# Computed minimum direct gap and lattice parameter a in crystals of space group P31m

For 6 crystals of space group P31m I calculated the minimum direct gap and lattice parameter a with PBEsol, using SIESTA. The results are in the table. The mean atomic mass was derived from the formula rather than from the runs.

| crystal | mean atomic mass (u) | minimum direct gap (eV) | a (Å) |
|---|---|---|---|
| MgZn2Cd3O6 | 49.02 | 0.3 | 5.8505 |
| Mg3Si2GeN6 | 23.81 | 0.8 | 5.4435 |
| Na2SO | 23.51 | 1.5 | 7.1223 |
| Si5GeC6 | 23.76 | 2.2 | 5.3906 |
| Si5SnC6 | 27.60 | 2.3 | 5.4815 |
| Si5PbC6 | 34.97 | 2.4 | 5.5167 |

There was no clear trend between the minimum direct gap and the lattice parameter a in this set. Down one group, the lattice parameter a increased at each step, as the series Si5GeC6 5.3906 Å, Si5SnC6 5.4815 Å, Si5PbC6 5.5167 Å showed.

For the 3 crystals that contain carbon, the lattice parameter a averaged 5.4629 Å, compared with 6.1388 Å for the remaining ones. Of all the crystals in the table, Na2SO came out with the largest lattice parameter a, 7.1223 Å, while Si5GeC6 came out with the smallest lattice parameter a, 5.3906 Å.